## Calculated maximum atomic spin moment and maximum gap near the Fermi level for cadmium-doped crystals

The table below lists the maximum atomic spin moment and maximum gap near the Fermi level of 7 cadmium-doped crystals. All values were calculated with LDA in CP2K. Before these calculations, the crystal structures were relaxed with PBEsol, which is another method.

```
crystal    crystal structure                                                              defect  max. spin moment of an atom (μB)  max. gap near the Fermi level (eV)
LaYAl2O6                 R32                                          Cd-doped, cell of 40 atoms                              0.10                                 4.5
AlAgO2              P6_3/mmc                                          Cd-doped, cell of 32 atoms                              0.12                                 1.1
Al3GaO6                   R3                                          Cd-doped, cell of 40 atoms                              0.13                                 4.0
ScGaIn2O6                 R3                                          Cd-doped, cell of 40 atoms                              0.13                                 1.9
ScAl3N4                 P3m1                                          Cd-doped, cell of 32 atoms                              0.30                                 2.3
ScInN2                  P3m1  Cd-doped, −1% biaxial strain in the (0001) plane, cell of 36 atoms                              0.34                                 1.3
TlPF6                   R-3m  Cd-doped, −1% biaxial strain in the (0001) plane, cell of 32 atoms                              0.96                                 2.8
```

Of the crystals in the table, Cd-doped TlPF6 has the largest maximum atomic spin moment, at 0.96 μB, and Cd-doped LaYAl2O6 has the smallest maximum atomic spin moment, at 0.10 μB. For this set of crystals, the maximum gap near the Fermi level does not follow the maximum atomic spin moment in any obvious way. The mean maximum atomic spin moment is 0.12 μB for the 4 crystals that contain oxygen and 0.53 μB for the others.